This table collects calculated values of density, mean nearest-neighbour distance and formation energy for 14 crystals that contain zirconium. The calculations used vdW-DF-cx as implemented in SIESTA 5.4.2.

```
crystal       structure  density (g/cm³)  mean nearest-neighbour distance (Å)  formation energy (eV/atom)
ZrCuPb2          P4/nmm            10.98                               2.8856                      −0.021
ZrAuPb2          P4/nmm            12.56                               3.0451                      −0.140
ZrTiGe             Cmcm             6.46                               2.6697                      −0.664
Zr10AlSi6Sn       P-31m             6.04                               2.7642                      −0.741
Zr2TiTaSi4           Pm             6.69                               2.5426                      −0.813
ZrTi2VC4           Pmmm             5.68                               2.1415                      −0.838
ZrTa2C3            C2/c            11.71                               2.2373                      −0.867
ZrZn4Si2GeN8         P1             5.37                               1.8647                      −0.953
ZrTaTe2S2          P2/m             6.77                               2.6099                      −1.026
ZrHf3Se8           C2/m             7.08                               2.6306                      −1.263
ZrTiN            Pmn2_1             6.04                               2.1375                      −1.552
ZrSn2Pb3O9         Pmm2             8.47                               2.1517                      −1.969
ZrCl4              P2/c             2.85                               2.3930                      −2.119
Li2ZrO3            C2/c             4.16                               2.1050                      −3.019
```

- Of all crystals in the table, ZrCuPb2 has the highest formation energy, at −0.021 eV/atom. The lowest formation energy belongs to Li2ZrO3, at −3.019 eV/atom.
- The formation energy and the mean nearest-neighbour distance mostly rise together in this table.
- ZrZn4Si2GeN8 and ZrCl4 form an exception. The formation energy of ZrZn4Si2GeN8 (−0.953 eV/atom) is higher than that of ZrCl4 (−2.119 eV/atom). Even so, the mean nearest-neighbour distance of ZrZn4Si2GeN8 (1.8647 Å) is smaller than that of ZrCl4 (2.3930 Å).
- A further exception appears when ZrTi2VC4 is compared with ZrHf3Se8. Here ZrTi2VC4 shows the higher formation energy (−0.838 eV/atom against −1.263 eV/atom). Yet its mean nearest-neighbour distance of 2.1415 Å is smaller than the 2.6306 Å found for ZrHf3Se8.